For each of the 7 crystals that contain titanium below, the mean nearest-neighbour distance, minimum direct gap and formation energy were calculated with r2SCAN, using the unnamed plane-wave code.

| crystal | mean nearest-neighbour distance (Å) | minimum direct gap (eV) | formation energy (eV/atom) |
|---|---|---|---|
| CaTiO3 (Amm2) | 1.9716 | 3.300 | -3.39 |
| Zr2HfTiO8 (P-4m2) | 2.0238 | 2.724 | -3.56 |
| Ba3ZrTi2O9 (Amm2) | 2.1424 | 2.701 | -3.46 |
| Sr2TiPbO6 (I4/m) | 2.1050 | 2.202 | -2.66 |
| TiGeO4 (Pmn2_1) | 1.8992 | 2.103 | -2.56 |
| LaTiNO2 (Pmma) | 2.0819 | 1.135 | -2.97 |
| TiWO4 (P-42_1m) | 1.9078 | 0.622 | -2.64 |

As a rule, though not always, a larger minimum direct gap comes with a lower formation energy. The tendency does not hold for CaTiO3 and Zr2HfTiO8. Although CaTiO3 has a larger minimum direct gap (3.300 eV, against 2.724 eV for Zr2HfTiO8), its formation energy of -3.39 eV/atom is higher than the -3.56 eV/atom of Zr2HfTiO8.